Data on crystals that contain sulfur: density and formation energy

The values in this table are calculated density and formation energy for 7 crystals that contain sulfur, obtained with MACE-MPA-0 as implemented in MACE. No calculation is needed for the mean atomic mass, which follows from the formula.

```
crystal,structure,density (g/cm³),formation energy (eV/atom),mean atomic mass (u)
BeAu4S6,R-3m,6.475,-0.03,89.9
RbS3Br,R3m,2.475,-0.31,52.3
Sn4TeSeS2,C2/m,5.601,-0.37,93.2
SnPb2S3,I4/mmm,6.572,-0.49,104.9
Zn4TeS3,Cm,4.490,-0.68,60.7
Cr4AlAgS8,F-43m,3.827,-0.72,42.8
CaCuS2,P4/mmm,3.431,-1.03,41.9
```

The density is highest for SnPb2S3 (6.572 g/cm³) and lowest for RbS3Br (2.475 g/cm³). Across the table, the density tends to be higher in crystals whose mean atomic mass is higher. RbS3Br departs from this pattern relative to Cr4AlAgS8. Its mean atomic mass is higher, 52.3 u against 42.8 u, while its density is lower, 2.475 g/cm³ against 3.827 g/cm³. Although its atoms are heavier, RbS3Br is less dense than Cr4AlAgS8. The reason is the volume per atom: 35.10 Å³ for RbS3Br against 18.57 Å³ for Cr4AlAgS8. Density is mean atomic mass over volume per atom, and here the volume outweighs the mass.